## Calculated minimum optical phonon frequency, maximum zone-centre phonon frequency without LO shift and volume per atom for crystals of the Cu3Au type that contain copper

For 12 crystals of the Cu3Au type that contain copper we computed the minimum optical phonon frequency, maximum zone-centre phonon frequency without LO shift and volume per atom with PBEsol in Quantum ESPRESSO, and the results are collected in the table.

\begin{tabular}{lrrr}
\hline
crystal & min. optical phonon at Γ (cm⁻¹) & max. phonon at Γ, no LO shift (cm⁻¹) & volume per atom (Å³) \\
\hline
Al3Cu & 114.12 & 341 & 14.7 \\
NiCu3 & 188.48 & 278 & 11.0 \\
CoCu3 & 180.19 & 269 & 11.1 \\
Cu3Pd & 154.13 & 254 & 12.2 \\
Cu3Pt & 144.27 & 244 & 12.3 \\
GaCu3 & 159.26 & 239 & 12.0 \\
Cu3Au & 126.60 & 229 & 12.8 \\
Cu3Sn & 110.45 & 206 & 13.9 \\
NbCu3 & 91.17 & 199 & 13.4 \\
CuAg3 & 116.75 & 195 & 15.4 \\
CuAu3 & 88.03 & 169 & 15.6 \\
CuHg3 & 38.04 & 114 & 19.1 \\
\hline
\end{tabular}

If you compare two crystals from the table, the one with the higher minimum optical phonon frequency usually has the smaller volume per atom. An example that breaks the trend is CuAg3, which has a higher minimum optical phonon frequency than NbCu3 (116.75 cm⁻¹ and 91.17 cm⁻¹) but a volume per atom that is larger (15.4 Å³ and 13.4 Å³). Sorted from the largest volume per atom to the smallest volume per atom, the list starts with CuHg3 at 19.1 Å³ and ends with NiCu3 at 11.0 Å³.